The following table collects calculated mean nearest-neighbour distance, electron affinity, surface energy and band gap for 7 films that contain silicon. We obtain them with r2SCAN in the unnamed code.

| crystal | crystal structure | film | mean nearest-neighbour distance (Å) | electron affinity (eV) | surface energy (J/m²) | band gap (eV) |
|---|---|---|---|---|---|---|
| Sc2TiSiO7(010) | Cm | 4.3 Å | 1.77 | 1.82 | 1.52 | 3.70 |
| Si7C(010) | Cm | 3.6 Å | 2.03 | 4.40 | 1.04 | 0.83 |
| ThHfSi2O8(100) | I-4m2 | 3.4 Å | 1.71 | 3.00 | 1.01 | 4.26 |
| SiGeO4(110) | C222_1 | 5.0 Å | 1.65 | 3.65 | 0.71 | 5.13 |
| CuSiAsS(11-20) | R3m | 7.5 Å | 2.21 | 4.69 | 0.63 | 0.65 |
| SnSiO4(110) | C222_1 | 10.2 Å | 1.69 | 5.53 | 0.55 | 3.21 |
| SrCu2SiS4(100) | I-42m | 15.3 Å | 2.28 | 3.18 | 0.43 | 1.70 |

Of all entries, SiGeO4(110) has the largest band gap, at 5.13 eV, and CuSiAsS(11-20) the smallest band gap, at 0.65 eV. In most cases, a crystal with a larger mean nearest-neighbour distance shows a smaller band gap. The tendency does not hold for Sc2TiSiO7(010) and SnSiO4(110). Although Sc2TiSiO7(010) has a larger mean nearest-neighbour distance (1.77 Å against 1.69 Å), its band gap is larger than that of SnSiO4(110) (3.70 eV against 3.21 eV).